Let's look at 8 crystals of space group Fmm2 that contain carbon. We use VASP with PBE to calculate their volume per atom and lattice parameter c, and the table sums them up.

```
crystal     volume per atom (Å³)   c (Å)
Fe5SiC2                      9.3   9.629
Ti2W2C3N                    10.5  10.268
Ta2W2CN3                    10.7  10.163
Ta2W2C3N                    10.9  10.281
Si3C                        15.6   8.312
Si2GeSn2C3                  15.7  10.055
Si2SnC                      19.0   9.132
Si2Ge3Sn2C                  21.8  11.139
```

Of all these crystals, Fe5SiC2 shows the smallest volume per atom at 9.3 Å³, while Si2Ge3Sn2C reaches 21.8 Å³, the largest volume per atom here. Sorting by volume per atom doesn't sort the crystals by lattice parameter c in any clear way. Compare Si3C and Si2GeSn2C3. Their volume per atom is nearly equal (15.6 Å³ and 15.7 Å³), while their lattice parameter c is clearly apart (8.312 Å and 10.055 Å).